The table below listed the distance to the site's neighbours, change in volume per atom and substitution energy of 13 point defects in crystals that contain gallium, all calculated with PET-MAD-S 1.6 in UPET 0.3.1.

| crystal | crystal structure | defect | mean distance to neighbours (Å) | change in volume (%) | substitution energy (eV) |
|---|---|---|---|---|---|
| Ga2AsN | R3m | C-doped, cell of 28 atoms | 2.04 | -0.33 | 1.1 |
| AlGaAsN | R3m | In-doped, cell of 28 atoms | 2.36 | 2.54 | 0.7 |
| Al2Ga2SbP3 | R3m | As-doped, cell of 32 atoms | 2.43 | -1.61 | -1.0 |
| GaIn2P3 | P3m1 | Cd-doped, cell of 24 atoms | 2.51 | -0.13 | 0.8 |
| GaInAs2 | P-4m2 | Mg-doped, cell of 32 atoms | 2.57 | -0.61 | -0.1 |
| AlGa2InAs4 | Pm | Hg-doped, cell of 32 atoms | 2.60 | 1.05 | 1.4 |
| Al3Ga3Sb2P4 | Pmm2 | Te-doped, cell of 24 atoms | 2.72 | 0.39 | -0.2 |
| MgGa3 | P6_3/mmc | Al-doped, cell of 24 atoms | 2.89 | -0.64 | 0.7 |
| Ti4AlGa3 | Pmmm | Pb-doped, cell of 32 atoms | 2.90 | 2.28 | 1.5 |
| GaTe | rock salt | Ge-doped, cell of 54 atoms | 2.95 | 0.17 | 0.5 |
| ScAl2GaS6 | R3 | Pb-doped, cell of 30 atoms | 3.06 | 10.94 | 2.4 |
| NaGa4 | I4/mmm | Zr-doped, cell of 25 atoms | 3.39 | 0.34 | 0.3 |
| BaGa6Ir | P4/mmm | La-doped, cell of 32 atoms | 3.40 | -1.83 | -0.7 |

The table showed a tendency for the change in volume per atom to be larger in crystals whose substitution energy was higher. One exception was Al-doped MgGa3. Its substitution energy of 0.7 eV was higher than the -0.2 eV of Te-doped Al3Ga3Sb2P4, but its change in volume per atom of -0.64 % was smaller than the 0.39 % of Te-doped Al3Ga3Sb2P4. Likewise, C-doped Ga2AsN did not follow the pattern. Its substitution energy was 1.1 eV, higher than the 0.3 eV of Zr-doped NaGa4, while its change in volume per atom was -0.33 % and thus smaller than the 0.34 % found for Zr-doped NaGa4. In this set, the change in volume per atom ranged from -1.83 % for La-doped BaGa6Ir to 10.94 % for Pb-doped ScAl2GaS6. The 6 crystals that contain aluminium had a mean change in volume per atom of 2.60 %, against -0.43 % for the rest.

The defects were neutral, and their energies were for atoms exchanged with the pure elements.